Listed are 12 crystals that contain arsenic and their maximum atomic spin moment, formation energy and volume per atom. The calculations used PBEsol and were carried out in the unnamed plane-wave code.

| crystal | max. spin moment of an atom (μB) | formation energy (eV/atom) | volume per atom (Å³) |
|---|---|---|---|
| Sr2Mn2ZnAs3 (I4mm) | 2.662 | -0.31 | 21.5 |
| YFeAsO (P4/nmm) | 0.183 | -1.88 | 14.9 |
| Mg3Fe3As4 (P-43m) | 1.341 | -0.11 | 18.1 |
| Eu4As2O (I4/mmm) | 6.806 | -1.72 | 24.2 |
| VNiAsO6 (Cc) | 1.496 | -1.53 | 12.5 |
| EuAl2GaAs (P3m1) | 6.666 | -0.46 | 21.6 |
| GaCu4AsO8 (I-4m2) | 0.535 | -0.89 | 11.0 |
| InNi2AsO6 (R3) | 1.381 | -1.13 | 10.2 |
| VPb2AsO6 (P4/mmm) | 0.837 | -1.49 | 11.8 |
| Ca2Eu2As2O (Cmm2) | 6.773 | -1.72 | 23.3 |
| LaYCo4Au4As4 (Pm) | 0.488 | -0.35 | 16.7 |
| V3As2Se3 (P-62m) | 0.920 | -0.29 | 17.0 |

As a rule here, the maximum atomic spin moment is larger in crystals whose volume per atom is larger. Not every crystal fits. LaYCo4Au4As4 has the larger volume per atom (16.7 Å³, against 10.2 Å³ for InNi2AsO6) but the smaller maximum atomic spin moment (0.488 μB, against 1.381 μB).

V3As2Se3 and VNiAsO6 form a further exception. For V3As2Se3 the volume per atom is 17.0 Å³ and for VNiAsO6 it is 12.5 Å³, so V3As2Se3 has the larger volume per atom. Even so, the maximum atomic spin moment of V3As2Se3, 0.920 μB, is smaller than that of VNiAsO6, 1.496 μB. At one end of the volume per atom column stands Eu4As2O with 24.2 Å³. At the other end stands InNi2AsO6 with 10.2 Å³.